# Table of mean nearest-neighbour distance and density for crystals that contain tantalum

Calculations with MACE-MPA-0, carried out in MACE, gave the mean nearest-neighbour distance and density of 9 crystals that contain tantalum shown in the table. The mean atomic mass was not calculated but followed directly from the formula of each crystal.

```
crystal      structure  mean nearest-neighbour distance (Å)  mean atomic mass (u)  density (g/cm³)
Cs3TaO8          I-42m                                 1.94                 58.97            4.902
KLiTaNbO6           R3                                 2.01                 41.59            5.235
TaCrS2O2          Cmmm                                 2.16                 54.84            5.903
TiTaGaO6        P4_2nm                                 1.98                 43.84            6.599
SrLi2Ta2Te7     I4/mmm                                 2.84                113.05            6.632
TaSi2BiO8        I-4m2                                 1.75                 47.84            6.668
TaNb2CoRu8          Cm                                 2.71                102.85           11.595
TaMo2           I4/mmm                                 2.75                124.28           12.606
Ta4VN5           P-6m2                                 2.19                 84.48           13.324
```

When the crystals were compared pairwise, the one with the larger mean nearest-neighbour distance usually also had the higher mean atomic mass. The trend was broken by KLiTaNbO6 and Cs3TaO8: although the mean nearest-neighbour distance was larger for KLiTaNbO6 (2.01 Å) than for Cs3TaO8 (1.94 Å), the mean atomic mass of KLiTaNbO6 was lower, at 41.59 u against 58.97 u.